### Results for point defects in crystals that contain germanium: maximum gap near the Fermi level, substitution energy, distance to the site's neighbours and change in volume per atom

Using the unnamed code with PBEsol, we computed the maximum gap near the Fermi level, substitution energy, distance to the site's neighbours and change in volume per atom of 8 point defects in crystals that contain germanium. The table gives the values.

| crystal | crystal structure | defect | max. gap near the Fermi level (eV) | substitution energy (eV) | mean distance to neighbours (Å) | change in volume (%) |
|---|---|---|---|---|---|---|
| GeS2 | I-42d | Si-doped, cell of 48 atoms | 2.35 | -1.00 | 2.1386 | -0.47 |
| MgGeN2 | Pna2_1 | P-doped, cell of 32 atoms | 2.12 | 2.07 | 2.3115 | 4.24 |
| GeN2 | Pa-3 | F-doped, cell of 24 atoms | 1.99 | -0.81 | 2.0282 | 2.01 |
| GeTe2O6 | P2_1/c | Cl-doped, cell of 36 atoms | 1.90 | 2.36 | 2.6105 | 3.89 |
| ZnGeO3 | Pnma | S-doped, cell of 40 atoms | 1.46 | 3.58 | 2.2358 | 3.63 |
| ZnCu2GeS4 | I-42m | Si-doped, cell of 40 atoms | 0.53 | -0.82 | 2.1638 | -0.69 |
| Ge3N4 | P6_3/m | Pt-doped, cell of 28 atoms | 0.44 | 4.78 | 2.0060 | -0.51 |
| Si3Ge | P2/m | B-doped, cell of 32 atoms | 0.28 | 0.73 | 2.0813 | -2.84 |

On the whole, the maximum gap near the Fermi level tended to be larger where the change in volume per atom was larger. Cl-doped GeTe2O6 and Si-doped GeS2 went against the tendency. The change in volume per atom was larger for Cl-doped GeTe2O6 (3.89 %) than for Si-doped GeS2 (-0.47 %), while the maximum gap near the Fermi level of Cl-doped GeTe2O6 (1.90 eV) was smaller than that of Si-doped GeS2 (2.35 eV). The maximum gap near the Fermi level was largest for Si-doped GeS2 (2.35 eV) and smallest for B-doped Si3Ge (0.28 eV).